This table covers 6 aluminium-doped crystals that contain tin. Their distance to the site's neighbours, change in volume per atom and substitution energy come from PET-OMat-S calculations run in UPET.

```
crystal   crystal structure                      defect  mean distance to neighbours (Å)  change in volume (%)  substitution energy (eV)
SiGeSn                 P3m1  Al-doped, cell of 24 atoms                           2.5723                -0.117                      0.08
Mn2HgSn                Pmmm  Al-doped, cell of 32 atoms                           2.8357                -2.208                     -0.62
Si7Ge6Sn                R3m  Al-doped, cell of 42 atoms                           2.4861                 0.483                      0.12
Si3Ge4Sn              P-43m  Al-doped, cell of 32 atoms                           2.4613                -1.246                     -0.12
Nb4Sn3               I4/mmm  Al-doped, cell of 35 atoms                           3.1576                -0.798                     -0.23
Si4Sn                   R3m  Al-doped, cell of 30 atoms                           2.4287                -1.228                     -0.16
```

Where the change in volume per atom is larger, the substitution energy is usually higher too. Al-doped Nb4Sn3 and Al-doped Si3Ge4Sn run against this tendency: Al-doped Nb4Sn3 has the larger change in volume per atom (-0.798 % against -1.246 %), yet its substitution energy is lower, -0.23 eV against -0.12 eV.